### Density, minimum direct gap and mean nearest-neighbour distance in a set of crystals of the CsCl type

This table gathers calculated density, minimum direct gap and mean nearest-neighbour distance for 6 crystals of the CsCl type. The calculations were done in VASP with LAK.

| crystal | density (g/cm³) | minimum direct gap (eV) | mean nearest-neighbour distance (Å) |
|---|---|---|---|
| KBr | 3.2 | 5.2 | 3.4319 |
| RbBr | 3.9 | 5.1 | 3.5659 |
| CsCl | 4.0 | 5.9 | 3.5804 |
| KI | 3.5 | 4.4 | 3.7225 |
| CsBr | 4.4 | 5.3 | 3.7458 |
| CsI | 4.4 | 4.6 | 4.0029 |

As a rule of thumb for this table, the mean nearest-neighbour distance is larger in crystals whose density is higher. RbBr and KI go against this. Although RbBr has the higher density of the two, 3.9 g/cm³ against 3.5 g/cm³, its mean nearest-neighbour distance is smaller, 3.5659 Å against 3.7225 Å. Of the crystals in the table, CsI has the largest mean nearest-neighbour distance, at 4.0029 Å, and KBr has the smallest mean nearest-neighbour distance, at 3.4319 Å. Replacing one element by heavier members of its group, KBr 3.4319 Å, RbBr 3.5659 Å, CsBr 3.7458 Å, raises the mean nearest-neighbour distance each time.